Calculated values of the formation energy and net spin moment per atom are presented for 14 crystals that contain iron. The calculations were carried out with VASP at the PBE level. The mean atomic mass is not a calculated quantity but follows directly from the chemical formula.

```
crystal              formation energy (eV/atom)  net moment per atom (μB)  mean atomic mass (u)
Fe14CoNiN4 (I4/mmm)                       -0.04                      1.83                  47.8
TaFeGe2O6 (Fm-3m)                         -1.43                      0.10                  47.8
Fe22WB6 (F-43m)                           -0.19                      1.45                  50.9
Mn7FeNi8 (Fmmm)                           -0.03                      2.15                  56.9
GaFe3 (Cu3Au type)                        -0.13                      1.75                  59.3
Fe4Co3Ni3Pd2 (P321)                        0.04                      1.55                  65.8
MnFeNiPd (Ama2)                            0.00                      1.87                  69.0
YFe6Co5W (Imm2)                           -0.03                      1.38                  69.4
FeRu2Si (Heusler)                         -0.35                      0.97                  71.5
Fe4CoNi2Pt (P4mm)                          0.00                      1.83                  74.3
TaFePb2O6 (Fm-3m)                         -1.75                      0.50                  74.7
Ba4Mg3Fe2As6 (Cmcm)                       -0.68                      0.01                  78.9
ScTaFeCo (P4mm)                           -0.25                      0.27                  85.2
HfFeSn (Pnma)                             -0.22                      0.00                 117.7
```

On the whole, the data show a positive tendency, with a larger net spin moment per atom mostly found alongside a higher formation energy. Comparing HfFeSn with TaFePb2O6 illustrates a departure from the trend. With a formation energy of -0.22 eV/atom against -1.75 eV/atom, HfFeSn might be expected to follow the pattern, yet its net spin moment per atom of 0.00 μB is smaller than the 0.50 μB found for TaFePb2O6. The highest formation energy in the table belongs to Fe4Co3Ni3Pd2 (0.04 eV/atom), and the lowest to TaFePb2O6 (-1.75 eV/atom). Averaged over the 3 crystals that contain tantalum, the formation energy is -1.14 eV/atom. For the other crystals the mean is -0.15 eV/atom.